None of the values in this table are measured. The density and volume per atom of these 7 crystals that contain rhenium come from PBE calculations carried out in VASP. Unlike the other columns, the mean atomic mass needs no calculation, since the formula alone fixes it.

```
crystal             density (g/cm³)  mean atomic mass (u)  volume per atom (Å³)
NbCo2ReP2 (Pmn2_1)             10.3                  76.5                 12.33
NaReO4 (I4_1/a)                 5.0                  45.5                 14.98
TaReMo2P4 (Pmm2)                9.6                  85.4                 14.79
Sr2NiReO6 (Fm-3m)               6.8                  51.6                 12.56
Re2MoO9 (I4/mmm)                6.2                  51.0                 13.73
ReW6Mo (Pmmm)                  17.7                 173.2                 16.21
RuRe5 (P-62m)                  19.4                 172.0                 14.73
```

Of all the crystals listed, RuRe5 has the highest density (19.4 g/cm³) and NaReO4 the lowest (5.0 g/cm³). A higher density usually goes with a higher mean atomic mass in this table. This is a tendency, and it has exceptions.

NbCo2ReP2 and TaReMo2P4 run against this: NbCo2ReP2 has the higher density (10.3 g/cm³ against 9.6 g/cm³), yet its mean atomic mass is lower (76.5 u against 85.4 u). TaReMo2P4 is less dense than NbCo2ReP2 even though its atoms are heavier. The reason is that they take up more room, with a volume per atom of 14.79 Å³ against 12.33 Å³. Density is mean atomic mass over volume per atom, so the extra volume more than offsets the extra mass.